Calculated densities of states near the Fermi level of crystals that contain magnesium

The densities of states near the Fermi level below were calculated for 9 crystals that contain magnesium with WC, using SIESTA 5.4.2. Structures were relaxed beforehand with PBEsol. Mean atomic mass comes from the formula, not from the calculations.

```
crystal     structure  DOS within 0.2 eV of the Fermi level (states/eV per atom)  mean atomic mass (u)
LaMg2Ge2        P-3m1                                                       0.53                 66.56
Mg6AgAu        P4/mmm                                                       0.33                 56.33
Mg6CuAu        P4/mmm                                                       0.33                 50.79
MgMnGe         P4/nmm                                                       0.54                 50.62
Li2Mg4CoAu       R-3m                                                       0.53                 45.88
MgCo2Si       Heusler                                                       0.54                 42.56
MgZn2CuO4        P3m1                                                       0.41                 35.33
Mg2WB6         P6/mmm                                                       0.25                 33.03
Mg2Al5         I4/mmm                                                       0.39                 26.22
```

In this table, mean atomic mass and density of states near the Fermi level show no clear relation. Mg6CuAu and MgMnGe have nearly the same mean atomic mass (50.79 u and 50.62 u) but clearly different densities of states near the Fermi level (0.33 states/eV per atom and 0.54 states/eV per atom).